# The band gap and volume per atom of crystals that contain calcium

For 8 crystals that contain calcium, the band gap and volume per atom were calculated with r2SCAN using VASP, and the results are gathered in the following table. The column of mean atomic masses stands apart from the rest, as these values follow from the formula rather than from the calculations.

| crystal | band gap (eV) | volume per atom (Å³) | mean atomic mass (u) |
|---|---|---|---|
| Ca3MgTe8 (R-3) | 2.0 | 34.4 | 97.11 |
| Ca6Ge2SO (Fm-3m) | 0.4 | 24.5 | 43.38 |
| CaZn5 (P6/mmm) | 0.0 | 17.1 | 61.16 |
| CaV2O6 (C2/m) | 3.1 | 14.2 | 26.44 |
| CaMgHN (I4_1md) | 2.0 | 13.4 | 19.85 |
| CaMoSnO6 (P312) | 2.4 | 13.3 | 38.97 |
| Ca2SiCO6 (R32) | 4.5 | 13.2 | 21.62 |
| CaMg3O4 (Pm-3m) | 4.4 | 10.6 | 22.12 |

The band gap and the volume per atom tend to run in opposite directions here: a larger band gap usually goes together with a smaller volume per atom. An exception can be seen in Ca3MgTe8 compared with CaZn5, since Ca3MgTe8 has a larger band gap (2.0 eV as opposed to 0.0 eV) but a larger volume per atom (34.4 Å³ as opposed to 17.1 Å³). Of all the crystals listed, Ca3MgTe8 shows the largest volume per atom (34.4 Å³), while the smallest volume per atom belongs to CaMg3O4 (10.6 Å³).